### Calculated volume per atom and density of crystals of two elements

Below are the volume per atom and density of 8 crystals of two elements. The values come from BP86+D3(BJ) calculations done in GPAW, not from measurement. Unlike the other columns, the mean atomic mass is simply worked out from the formula.

```
crystal    structure  mean atomic mass (u)  volume per atom (Å³)  density (g/cm³)
CoO      zinc blende                  37.5                  10.3            6.017
GaN         wurtzite                  41.9                  11.7            5.957
MoS2        P6_3/mmc                  53.4                  16.1            5.486
ZnS         wurtzite                  48.7                  18.7            4.331
TiSe2      CdI2 type                  68.6                  19.0            6.005
HfS2       CdI2 type                  80.9                  20.0            6.711
GaAs        wurtzite                  72.3                  22.2            5.400
SbAs             R3m                  98.3                  23.7            6.882
```

Of all entries, SbAs has the largest volume per atom (23.7 Å³), while CoO has the smallest (10.3 Å³). In most cases, the crystal with the larger volume per atom also has the higher mean atomic mass. Against the tendency, the mean atomic mass of ZnS is lower than that of MoS2 (48.7 u against 53.4 u), even though ZnS has the larger volume per atom (18.7 Å³ against 16.1 Å³).